This table holds calculated effective electron mass, density and minimum direct gap for 7 crystals that contain oxygen. The method was r2SCAN, run in VASP.

| crystal | structure | electron mass (mₑ) | density (g/cm³) | minimum direct gap (eV) |
|---|---|---|---|---|
| SrZrO2 | R3m | 1.02 | 4.6 | 0.840 |
| SnO2 | P6_222 | 0.36 | 3.7 | 2.669 |
| ScInO3 | R32 | 0.37 | 5.6 | 3.737 |
| LaAuO2 | Pnnm | 0.42 | 9.0 | 2.646 |
| Sr2SnPbO6 | I4/m | 0.29 | 7.0 | 1.345 |
| Lu2Si2O7 | Fd-3m | 1.22 | 8.0 | 5.863 |
| Sr3HfTi2O9 | P-3m1 | 0.66 | 6.0 | 2.898 |

LaAuO2 has the highest density in the table, at 9.0 g/cm³. SnO2 has the lowest density, at 3.7 g/cm³. Knowing the density of a crystal here does not help to guess its effective electron mass.